Here we look at 10 crystals of space group P3m1 that contain antimony. The table shows their formation energy and volume per atom. We calculated these values with MACE-MPA-0, using MACE.

```
crystal,formation energy (eV/atom),volume per atom (Å³)
GaIn2SbN4,0.134,15.91
AlInSb2N4,0.081,16.54
AlB2SbP2,-0.011,17.10
Cu2Au4Pd3Sb3,0.064,21.10
Ag2Au4Pd3Sb3,0.117,23.05
AlGa5SbAs5,-0.325,24.63
Ga3Sb2As,-0.197,27.82
SrMgCuSb2,-0.472,28.30
ZrCdSb2,-0.089,30.78
GaIn2Sb3,-0.120,34.01
```

A pattern appears when we sort by formation energy. As the formation energy becomes higher, the volume per atom mostly becomes smaller. Some crystals may break the pattern. Not every crystal follows this trend. Compare ZrCdSb2 with AlGa5SbAs5. ZrCdSb2 has the higher formation energy of the two, -0.089 eV/atom against -0.325 eV/atom. Yet its volume per atom is larger, 30.78 Å³ against 24.63 Å³. Likewise, Ag2Au4Pd3Sb3 and AlB2SbP2 do not fit the tendency. The formation energy of Ag2Au4Pd3Sb3, 0.117 eV/atom, is higher than the -0.011 eV/atom of AlB2SbP2. Even so, Ag2Au4Pd3Sb3 has the larger volume per atom. Its value is 23.05 Å³, while AlB2SbP2 has 17.10 Å³. Let us start with the formation energy. GaIn2SbN4 has the highest formation energy in the table, at 0.134 eV/atom. SrMgCuSb2 has the lowest, at -0.472 eV/atom.